### Electron affinity and mean nearest-neighbour distance of films that contain scandium

The table lists electron affinity and mean nearest-neighbour distance for 14 films that contain scandium. All values were calculated with PBEsol in Quantum ESPRESSO.

```
crystal         crystal structure                    film  electron affinity (eV)  mean nearest-neighbour distance (Å)
ScAl3O6(0001)                   –  9 Å, Sc at the surface                   1.048                                1.846
ScNbO4(100)                Pmn2_1                   6.8 Å                   3.693                                1.892
Sc2TaNbO8(001)               Immm                   6.8 Å                   4.023                                1.958
ScInO3(0001)                  R-3                   4.8 Å                   3.229                                2.005
Sc2O3(100)                   C2/m                  22.6 Å                   2.790                                2.029
ScInN2(11-20)                P3m1                   7.1 Å                   3.286                                2.053
ScAlN2(110)                P4/mmm                   8.6 Å                   2.383                                2.065
Sc3Al2N5(001)                Immm                  15.2 Å                   2.530                                2.070
YSc4N5(100)                  I4/m                   3.6 Å                   2.518                                2.089
Sc4AlN5(110)                 I4/m                  14.7 Å                   3.039                                2.107
YScIn2N4(010)                  Cm                   8.3 Å                   3.847                                2.172
Sc4InN5(010)                 Immm                   6.8 Å                   3.208                                2.200
YSc2In3N6(100)                  –  10 Å, Y at the surface                   3.224                                2.206
Sc2SeSO(11-20)             P6_3mc                   5.3 Å                   3.596                                2.238
```

Knowing the mean nearest-neighbour distance of a crystal in this table says little about its electron affinity. For Sc2SeSO(11-20), the mean nearest-neighbour distance is 2.238 Å. No other crystal in the table reaches this value. At the other end, ScAl3O6(0001) has the smallest mean nearest-neighbour distance, 1.846 Å.